Below you'll find the volume per atom and density of 12 crystals that contain ruthenium. Everything was calculated in VASP at the LDA level. Just to be clear, the mean atomic mass comes from the formula, not from the calculations.

| crystal | structure | volume per atom (Å³) | mean atomic mass (u) | density (g/cm³) |
|---|---|---|---|---|
| TaRu | Cmmm | 15.2 | 141 | 15.4 |
| Ta2Ru | antifluorite | 18.6 | 154 | 13.8 |
| NbRu3 | P-6m2 | 14.1 | 99 | 11.6 |
| Nb2Ru | Fmmm | 15.8 | 96 | 10.0 |
| ZrRu | CsCl type | 16.6 | 96 | 9.6 |
| Ru2Bi2O7 | Fd-3m | 11.9 | 67 | 9.2 |
| TiRu | CsCl type | 13.8 | 74 | 8.9 |
| RuAs2 | Pnnm | 16.3 | 84 | 8.5 |
| LaRu2P2 | I4/mmm | 16.8 | 81 | 8.0 |
| AlRu | rock salt | 14.7 | 64 | 7.3 |
| Li2RuN2 | P-3m1 | 8.4 | 29 | 5.7 |
| Mg2RuH6 | Fm-3m | 7.6 | 17 | 3.8 |

There's a general trend here: the higher the mean atomic mass, the higher the density, more or less. One exception is RuAs2 against Ru2Bi2O7: RuAs2 has the higher mean atomic mass (84 u versus 67 u), but its density is lower, 8.5 g/cm³ versus 9.2 g/cm³. The volume per atom is 16.3 Å³ for RuAs2 and 11.9 Å³ for Ru2Bi2O7. Since density is mean atomic mass divided by volume per atom, the larger volume makes RuAs2 less dense, heavier atoms and all. Of all the crystals listed, TaRu comes out with the highest density, 15.4 g/cm³, while Mg2RuH6 has the lowest, 3.8 g/cm³.